**Table of distance to the site's neighbours, change in volume per atom, gap between filled and empty levels and substitution energy for a set of carbon-doped crystals that contain nitrogen**

This report covers 10 carbon-doped crystals that contain nitrogen. Their distance to the site's neighbours, change in volume per atom, gap between filled and empty levels and substitution energy were obtained from r2SCAN calculations carried out in the unnamed code and are given in the following table.

```
crystal,crystal structure,defect,mean distance to neighbours (Å),change in volume (%),gap between filled and empty levels (eV),substitution energy (eV)
Mg3N2,P6_3/mmc,"C-doped, cell of 70 atoms",2.092,0.709,0.000,4.6
Sr6GaN5,P6_3/mcm,"C-doped, cell of 24 atoms",1.953,1.086,0.606,3.0
ScAlN2,C2/m,"C-doped, cell of 48 atoms",2.157,0.641,0.000,4.4
Ge3N4,I-43d,"C-doped, cell of 28 atoms",1.906,1.081,1.620,2.2
InAlN2,Cm,"C-doped, cell of 32 atoms",2.081,0.805,0.000,3.7
Li3N,P6/mmm,"C-doped, cell of 32 atoms",2.114,2.715,0.130,4.0
CdSiN2,Pna2_1,"C-doped, cell of 32 atoms",1.840,0.961,0.544,3.4
YSc2In2N5,Imm2,"C-doped, cell of 30 atoms",2.339,0.905,0.142,3.7
Sn3N4,P31c,"C-doped, cell of 28 atoms",2.110,0.680,0.719,2.7
YScInN3,I4mm,"C-doped, cell of 30 atoms",2.384,0.964,0.243,3.3
```

A higher substitution energy is, for the most part, accompanied by a smaller gap between filled and empty levels. One departure from the trend concerns C-doped Li3N and C-doped InAlN2. With a substitution energy of 4.0 eV, C-doped Li3N lies above C-doped InAlN2 at 3.7 eV, but its gap between filled and empty levels, 0.130 eV, is larger than that of C-doped InAlN2, 0.000 eV.

The defects are neutral, and their energies refer to atoms exchanged with the pure elements.